## Table of product of resistivity and mean free path, elastic constant C12 and transverse speed of sound for crystals that contain nickel

Each of the 17 crystals that contain nickel in the table has its product of resistivity and mean free path, elastic constant C12 and transverse speed of sound listed, as calculated with PBE in VASP 6.6.1.

| crystal | resistivity × mean free path (×10⁻¹⁶ Ω m²) | C12 (GPa) | transverse speed of sound (km/s) |
|---|---|---|---|
| AlNiWMo (F-43m) | 10.001 | 191 | 2.11 |
| NiPd (P-3m1) | 6.070 | 141 | 2.22 |
| ScInNi2 (Heusler) | 9.370 | 97 | 2.66 |
| FeCoNi (I4mm) | 6.619 | 116 | 2.67 |
| ZnNi (P4/mmm) | 9.982 | 84 | 2.68 |
| ZrNiPtSi2 (I-4m2) | 10.541 | 118 | 2.68 |
| Ni3Pt (Cu3Au type) | 5.021 | 165 | 2.68 |
| CoNiPd (P3m1) | 6.154 | 132 | 2.87 |
| LiNi3C (Pm-3m) | 11.651 | 87 | 2.88 |
| TaNi2Ru (P4/mmm) | 9.818 | 215 | 2.98 |
| MnNi3 (Cu3Au type) | 7.960 | 136 | 3.26 |
| AlNi (R-3m) | 8.098 | 99 | 3.29 |
| AlNi3 (Cu3Au type) | 9.925 | 150 | 3.39 |
| Al3Ni2Rh (P4/mmm) | 10.149 | 125 | 3.48 |
| AlNi (CsCl type) | 7.342 | 136 | 3.50 |
| Al2NiRu (Heusler) | 12.946 | 145 | 3.51 |
| BeNi (CsCl type) | 6.779 | 149 | 3.81 |

Sorting the crystals by product of resistivity and mean free path leaves the transverse speeds of sound without a clear trend. The product of resistivity and mean free path hardly differs between ZnNi and AlNi3, at 9.982 ×10⁻¹⁶ Ω m² and 9.925 ×10⁻¹⁶ Ω m², while the transverse speed of sound is 2.68 km/s for ZnNi and 3.39 km/s for AlNi3.